Here we have 18 films that contain tin, and for each of them the ionisation energy, electron affinity and band gap as calculated with HSE06@PBE. The calculations were run in GPAW. The crystal structures were relaxed beforehand with PBEsol.

```
crystal	crystal structure	film	ionisation energy (eV)	electron affinity (eV)	band gap (eV)
HfSnS4(110)	Imma	5.1 Å	6.6	4.492	2.123
Si3GeSn2(100)	Imm2	6.2 Å, H-capped	5.0	3.276	1.675
Cd2SnO4(010)	–	10 Å, Cd at the surface	7.1	5.114	2.020
GeSnTeS(11-20)	R3m	4.2 Å	5.2	3.612	1.555
BaSnO2(010)	P2_1/c	16.4 Å	4.0	1.399	2.564
SnPbTeSe(11-20)	R3m	8.8 Å	4.8	3.633	1.171
Ge3Sn2Te3S2(010)	Cm	6.2 Å	4.6	3.985	0.589
Cs2SnCl6(110)	Fm-3m	11.0 Å	8.2	4.099	4.068
Ge3Sn3Te3SeS2(010)	Cm	12.4 Å	4.9	3.807	1.065
SnF2(001)	P4_12_12	8.2 Å	6.4	1.845	4.551
Mg2SnO4(010)	Pbam	14.7 Å	8.0	3.315	4.678
SnO2(110)	rutile	6.8 Å	9.1	6.470	2.644
SiGe2Sn(110)	I-42d	10.3 Å, H-capped	4.8	3.269	1.507
MgSnO3(0001)	R-3	14.1 Å	7.4	2.850	4.590
Zn2GeSn2O8(100)	C2/m	15.6 Å	8.6	5.192	3.445
Sn2TeS(010)	Cm	8.5 Å	4.7	3.607	1.092
Li2SnN2(10-11)	P-3m1	7.5 Å	3.9	1.927	1.949
Cs2SnI4Br2(110)	Imm2	19.8 Å	6.3	5.054	1.211
```

There is a tendency here: where the band gap is larger, the ionisation energy is mostly higher as well. BaSnO2(010) does not fit this tendency: its band gap is larger than that of Cs2SnI4Br2(110) (2.564 eV against 1.211 eV), yet its ionisation energy is lower (4.0 eV against 6.3 eV). Li2SnN2(10-11) and Ge3Sn3Te3SeS2(010) also fail to follow the pattern. The values 1.949 eV and 1.065 eV give Li2SnN2(10-11) the larger band gap, but Li2SnN2(10-11) reaches an ionisation energy of 3.9 eV, which is lower than the 4.9 eV of Ge3Sn3Te3SeS2(010). The ionisation energy spans from 3.9 eV for Li2SnN2(10-11) up to 9.1 eV for SnO2(110).